# Table of mean nearest-neighbour distance, band gap and formation energy for crystals of space group P3m1

For 8 crystals of space group P3m1, the mean nearest-neighbour distance, band gap and formation energy were calculated with PW91 in SIESTA 5.4.2 and are given in the table.

```
crystal     mean nearest-neighbour distance (Å)  band gap (eV)  formation energy (eV/atom)
MgCd2S3                                    2.51           1.65                      -1.033
MgCd2Te3                                   2.83           1.09                      -0.537
MgCd2Se3                                   2.63           1.07                      -0.847
AlIn2BN4                                   1.85           0.55                      -0.330
Ge5Sn7                                     2.69           0.00                       0.077
Al3CuAg                                    2.55           0.00                      -0.054
Li18Si5Ge3                                 2.57           0.00                      -0.310
Al2InAsN2                                  2.09           0.00                      -0.450
```

The formation energy tends to fall as the band gap rises across the table. The tendency does not hold for MgCd2Te3 and MgCd2Se3. Although MgCd2Te3 has a larger band gap, 1.09 eV against 1.07 eV, its formation energy of -0.537 eV/atom is higher than the -0.847 eV/atom of MgCd2Se3.